Calculated band gap, effective hole mass, volume per atom and density of crystals that contain aluminium

For 14 crystals that contain aluminium, the band gap, effective hole mass, volume per atom and density were calculated in VASP 6.6.1 at the HSE06 level and are listed in the table.

\begin{tabular}{lrrrrr}
\hline
crystal & structure & band gap (eV) & hole mass (mₑ) & volume per atom (Å³) & density (g/cm³) \\
\hline
Mg2ZnAl3Sb3Te3 & Cm & 2.15 & 0.23 & 30.7 & 4.256 \\
AlGa3Ag4Te8 & C2 & 1.35 & 0.24 & 30.8 & 5.685 \\
AlGaCu2Te4 & I-4 & 1.63 & 0.28 & 27.6 & 5.518 \\
CaAlAsO & P6\_3mc & 2.88 & 0.32 & 18.7 & 3.513 \\
Al2AgAsSe2 & I-4m2 & 1.89 & 0.39 & 24.2 & 4.520 \\
Al3CuAs2Se2 & P-4m2 & 2.08 & 0.41 & 22.4 & 4.197 \\
InAlN2 & P3m1 & 2.17 & 0.56 & 12.9 & 5.481 \\
AlAuS2 & R-3m & 2.51 & 0.58 & 19.4 & 6.165 \\
Zn2AlAgS4 & I-42m & 3.06 & 0.70 & 20.6 & 3.967 \\
Al3InO4 & Amm2 & 3.10 & 0.91 & 14.0 & 3.859 \\
AlCdNO & Pmc2\_1 & 1.95 & 1.02 & 12.8 & 5.502 \\
Al2O3 & R-3c & 8.15 & 1.04 & 8.5 & 3.998 \\
AlHgNO & Pmma & 3.24 & 1.09 & 15.9 & 6.716 \\
NaAl2AgSe4 & I-4 & 2.83 & 1.45 & 25.6 & 4.056 \\
\hline
\end{tabular}

NaAl2AgSe4 has the largest effective hole mass, at 1.45 mₑ. Mg2ZnAl3Sb3Te3 has the smallest, at 0.23 mₑ. There is a general tendency for the effective hole mass to be larger in crystals where the band gap is larger. CaAlAsO and AlCdNO break the pattern. CaAlAsO has the larger band gap, 2.88 eV to 1.95 eV, but its effective hole mass is smaller, 0.32 mₑ to 1.02 mₑ. The mean effective hole mass is 0.25 mₑ for the 3 crystals that contain tellurium and 0.77 mₑ for all others. Some of these crystals exist only on paper, and calculations of this kind cannot tell whether they can be made.